The values in the following table, the density, effective hole mass and volume per atom of 10 crystals that contain hafnium, were obtained from PBE calculations in VASP. Unlike the other columns, the mean atomic mass is not calculated but taken from the chemical formula. Calculations like these cannot confirm that every one of these crystals is obtainable, and a number of them exist only on paper.

| crystal | structure | density (g/cm³) | hole mass (mₑ) | volume per atom (Å³) | mean atomic mass (u) |
|---|---|---|---|---|---|
| ZrHfSiGeO8 | I-4 | 6.68 | 1.520 | 10.32 | 42 |
| KLaZrHfO6 | I-4 | 6.46 | 1.342 | 13.97 | 54 |
| Zr2HfTiSi4O16 | C2 | 5.49 | 1.534 | 9.79 | 32 |
| Zr2HfGeO8 | P-4m2 | 6.90 | 1.444 | 11.26 | 47 |
| HfPbO2F2 | R3m | 8.90 | 3.382 | 14.17 | 76 |
| HfGe3O8 | C2/m | 6.92 | 1.572 | 10.48 | 44 |
| Hf2TiSi3C6 | P31m | 6.09 | 0.889 | 12.75 | 47 |
| Ca2HfO4 | Pbam | 5.72 | 1.513 | 13.39 | 46 |
| HfCdO3 | R32 | 8.32 | 1.562 | 13.52 | 68 |
| Hf2SnPb3O9 | P4/mmm | 9.66 | 1.738 | 14.23 | 83 |

Crystals with a higher mean atomic mass tend to have a higher density as well. Not every pair fits, however. Compared with HfGe3O8, KLaZrHfO6 has the higher mean atomic mass, 54 u against 44 u, and still its density of 6.46 g/cm³ is lower than the 6.92 g/cm³ of HfGe3O8. Density is the mean atomic mass divided by the volume per atom, so a crystal with heavier atoms can still be less dense if each atom takes up enough room. This is the case for KLaZrHfO6, with 13.97 Å³ per atom against 10.48 Å³ for HfGe3O8. Of the crystals in the table, Hf2SnPb3O9 has the highest density, at 9.66 g/cm³, while Zr2HfTiSi4O16 has the lowest, at 5.49 g/cm³.